# Crystals of space group Imm2: calculated mean nearest-neighbour distance and minimum direct gap

Below are mean nearest-neighbour distance and minimum direct gap of 11 crystals of space group Imm2. They come from SCAN calculations run in VASP 6.6.1.

\begin{tabular}{lrr}
\hline
crystal & mean nearest-neighbour distance (Å) & minimum direct gap (eV) \\
\hline
B5SbAs2P2 & 2.0439 & 0.623 \\
YAl3InN5 & 2.0792 & 1.976 \\
AlGaInP3 & 2.4000 & 1.823 \\
In4BAsP4 & 2.4286 & 0.286 \\
In2S3 & 2.4356 & 1.282 \\
Ga3Sb2P & 2.4619 & 0.269 \\
AlIn4AsP4 & 2.5090 & 1.125 \\
In2Se3 & 2.5629 & 0.689 \\
MgCd2Se3 & 2.5889 & 1.634 \\
In2Te3 & 2.7689 & 0.518 \\
MgCd2Te3 & 2.8001 & 1.608 \\
\hline
\end{tabular}

Between the minimum direct gap and the mean nearest-neighbour distance, this table shows no clear connection.